### Table of maximum atomic spin moment and gap between filled and empty levels for point defects in crystals that contain yttrium

For 9 point defects in crystals that contain yttrium, the table reports the maximum atomic spin moment and gap between filled and empty levels as calculated with PBEsol in the unnamed plane-wave code.

```
crystal,crystal structure,defect,max. spin moment of an atom (μB),gap between filled and empty levels (eV)
YSiTe3,–,"Si-on-Te antisite, sheet, cell of 40 atoms",0.49,0.406
LaY3O6,P3m1,"Y vacancy (site 2 of 3), cell of 29 atoms",0.36,0.016
YGaO3,P6_3cm,"Cd-doped, cell of 30 atoms",0.17,0.150
YAlO3,Pnma,"Zn-doped, cell of 40 atoms",0.14,0.000
YTaO4,P2/c,"Sn-doped, cell of 24 atoms",0.22,0.015
YAl2InN4,P-42m,25% C,0.44,0.308
YNbO4,C2/c,3.12% N,0.49,0.534
YAlGaInO6,R3,"Mg-doped, cell of 40 atoms",0.06,0.000
Y2ScInN4,Cm,25% Ba,0.27,0.000
```

As a rule, the maximum atomic spin moment is larger where the gap between filled and empty levels is larger, with some exceptions. Cd-doped YGaO3 runs against this trend. Its gap between filled and empty levels is larger than that of Y2ScInN4 with 25% Ba (0.150 eV against 0.000 eV), yet its maximum atomic spin moment is smaller (0.17 μB against 0.27 μB).